Distance to the site's neighbours and change in volume per atom of point defects in crystals that contain ruthenium

Here are 18 point defects in crystals that contain ruthenium. We calculated their distance to the site's neighbours and change in volume per atom with PBEsol, using VASP.

```
crystal      crystal structure                                              defect  mean distance to neighbours (Å)  change in volume (%)
La2InRu6Si3               Pmm2                          Sr-doped, cell of 24 atoms                             3.47                   0.1
Al4RuMo                   Cmmm                          Cd-doped, cell of 36 atoms                             2.91                   1.1
RuTe2                     Pa-3                                            12.5% In                             2.86                   4.1
TaRu                      R-3m                          Ti-doped, cell of 32 atoms                             2.79                  -0.3
Ti2Al2RhRu3             P4/mmm                          Mn-doped, cell of 32 atoms                             2.79                  -0.9
Ru                         hcp  2.78% Cu, +1.6% biaxial strain in the (0001) plane                             2.70                   0.0
Ir5Ru3                    Amm2                                            16.7% Cu                             2.69                  -0.6
Al2NiRu                 P4/mmm                                            12.5% Fe                             2.69                  -0.2
Nb2Co3Ru3                P-4m2                                            16.7% Au                             2.68                   1.4
PtRu2                      R32                                              25% Ni                             2.65                  -2.5
Ru4Mo                    P-6m2                                            4.17% Co                             2.65                  -0.7
IrRu3                    P-3m1                                              25% Fe                             2.62                  -1.5
Al10Cu4Ru                 R-3m                                            3.33% Cd                             2.59                   0.9
Al3CuIr2Ru2              I-4m2                                            16.7% Ge                             2.56                   0.2
ScRuP                    P-62m                                             16.7% S                             2.49                  -0.1
YRu3B2                  P6/mmm                                               25% P                             2.27                   4.9
Ru7B3                   P6_3mc                                             16.7% C                             2.10                  -0.1
RuO2                  P4_2/mnm                           F-doped, cell of 24 atoms                             2.08                   1.0
```

The change in volume per atom runs from -2.5 % for PtRu2 with 25% Ni up to 4.9 % for YRu3B2 with 25% P. The change in volume per atom doesn't tell you much about the distance to the site's neighbours here. They aren't related in any clear way.